## Table of density, Young's modulus and Debye temperature for crystals of space group P3m1

The table lists the calculated density, Young's modulus and Debye temperature of 12 crystals of space group P3m1, obtained with GFN1-xTB in tblite.

| crystal | density (g/cm³) | Young's modulus (GPa) | elastic Debye temperature (K) |
|---|---|---|---|
| B3P2N | 3.00 | 348.4 | 1052 |
| Ga6As5N | 5.06 | 69.7 | 272 |
| Ga3InAs4 | 5.32 | 66.5 | 251 |
| AlIn3P3N | 4.34 | 63.8 | 275 |
| GeSiC2 | 4.39 | 296.5 | 759 |
| Si5Ge6Sn | 4.03 | 86.6 | 333 |
| GaAl3As4 | 4.21 | 74.8 | 309 |
| Al3Ga3SbAs5 | 4.62 | 62.0 | 262 |
| Ga3AsP2 | 4.17 | 90.7 | 341 |
| Si3Ge3Sn2 | 4.46 | 49.2 | 230 |
| Si2Ge3C | 3.98 | 70.7 | 316 |
| Al4Ga2As5P | 4.06 | 79.3 | 325 |

A higher Debye temperature tends to go with a higher Young's modulus. The tendency does not hold for AlIn3P3N and Ga6As5N: the Debye temperature of AlIn3P3N is higher (275 K against 272 K), while its Young's modulus is lower (63.8 GPa against 69.7 GPa). B3P2N has the highest Young's modulus in the table, at 348.4 GPa, and Si3Ge3Sn2 the lowest, at 49.2 GPa.